### Point defects in crystals that contain zinc and their outward shift of the neighbours and gap between filled and empty levels

The table lists the outward shift of the neighbours and gap between filled and empty levels of 12 point defects in crystals that contain zinc, calculated with PBE in the unnamed code.

| crystal | crystal structure | defect | mean outward shift of neighbours (Å) | gap between filled and empty levels (eV) |
|---|---|---|---|---|
| Zn2CdTe3 | P3m1 | Cd-on-Zn antisite (site 1 of 2), cell of 24 atoms | 0.127 | 0.750 |
| ZnF2 | P4_2/mnm | Zn vacancy, cell of 23 atoms | 0.182 | 0.000 |
| CaZnPI | R3m | Ca-on-Zn antisite, cell of 28 atoms | 0.049 | 1.502 |
| Zn4SeS3 | Amm2 | Se vacancy, cell of 47 atoms | −0.196 | 1.648 |
| Zn2SiGeAs4 | I-4 | Si-on-Ge antisite, cell of 40 atoms | −0.073 | 0.459 |
| MgZn2S3 | R3m | S vacancy (site 1 of 6), cell of 35 atoms | −0.103 | 1.719 |
| ZnTe | zinc blende | Te vacancy, cell of 31 atoms | −0.084 | 1.407 |
| ZnCdCu2F8 | Cccm | Cu vacancy (site 2 of 2), cell of 23 atoms | 0.289 | 0.000 |
| Zn3Be2Te3Se2 | R3m | Te-on-Se antisite (next to 4 Be), cell of 30 atoms | 0.132 | 0.921 |
| Zn6CdO7 | C2/m | O vacancy (site 2 of 4), cell of 41 atoms | −0.055 | 0.857 |
| ZnHgO2 | P3m1 | O vacancy (4-fold site), cell of 35 atoms | 0.047 | 0.460 |
| ZnSiO3 | R-3 | Si-on-Zn antisite, cell of 40 atoms | −0.075 | 1.270 |

The outward shift of the neighbours mostly decreases as the gap between filled and empty levels increases, so a larger gap between filled and empty levels usually means a smaller outward shift of the neighbours. The Te-on-Se antisite in Zn3Be2Te3Se2 and the Si-on-Ge antisite in Zn2SiGeAs4 run against this tendency. The Te-on-Se antisite in Zn3Be2Te3Se2 has the larger gap between filled and empty levels of the two (0.921 eV against 0.459 eV), yet its outward shift of the neighbours is larger (0.132 Å against −0.073 Å). Of all crystals listed, the Cu vacancy in ZnCdCu2F8 has the largest outward shift of the neighbours (0.289 Å), while the Se vacancy in Zn4SeS3 has the smallest outward shift of the neighbours (−0.196 Å).